Values of elastic constant C11 and elastic constant C44 in crystals that contain lanthanum

For 16 crystals that contain lanthanum, we calculated the elastic constant C11 and elastic constant C44 with SevenNet-l3i5, using SevenNet. The results are collected in the table below. We include the mean atomic mass for reference. It is obtained from the formula, not computed.

| crystal | C11 (GPa) | mean atomic mass (u) | C44 (GPa) |
|---|---|---|---|
| LaB6 (Pm-3m) | 368 | 29.1 | 58.57 |
| LaNbSi2O8 (I-4m2) | 280 | 34.7 | 38.47 |
| CaLaAlO4 (I4mm) | 240 | 38.6 | 89.17 |
| La2TiFeO6 (P4/mmm) | 206 | 47.8 | 49.40 |
| La2ScGaO6 (Fm-3m) | 282 | 48.8 | 48.29 |
| LaAl2B (P6_222) | 134 | 50.9 | 9.04 |
| La2Zr2O7 (Fd-3m) | 262 | 52.0 | 80.02 |
| La3TiO6 (P-62m) | 108 | 56.1 | 9.06 |
| LaScTa2O8 (I-4) | 172 | 56.1 | 11.98 |
| NaLaTa2O6 (P4/mmm) | 351 | 62.0 | 31.08 |
| LaZn3Si2 (P6/mmm) | 80 | 65.2 | 22.54 |
| La2SnPbO6 (R-3) | 174 | 70.0 | 33.20 |
| LaHo3N4 (Pm-3m) | 255 | 86.2 | 99.44 |
| La6ZnSiC2 (P4/mmm) | 106 | 95.1 | 18.75 |
| La3YO (Pm-3m) | 80 | 104.3 | 12.97 |
| La2ScIn9 (P-3m1) | 66 | 113.0 | 12.12 |

Looking at the elastic constant C11, the largest value belongs to LaB6 (368 GPa) and the smallest to La2ScIn9 (66 GPa). Crystals with a higher elastic constant C11 tend to have a lower mean atomic mass, though not necessarily without exceptions. NaLaTa2O6 and La2TiFeO6 run against this pattern. NaLaTa2O6 has the higher elastic constant C11 (351 GPa vs. 206 GPa), and still its mean atomic mass, 62.0 u, is higher than the 47.8 u found for La2TiFeO6. The tendency also fails for LaHo3N4 compared with LaAl2B. The elastic constant C11 of LaHo3N4 is higher (255 GPa against 134 GPa), and yet its mean atomic mass is higher than that of LaAl2B (86.2 u against 50.9 u). La3TiO6 (108 GPa) and La6ZnSiC2 (106 GPa) match closely in elastic constant C11. Their mean atomic mass, however, is 56.1 u and 95.1 u, respectively. It should be kept in mind that calculations like these do not show whether each of these crystals can be made, and some have so far existed only on paper.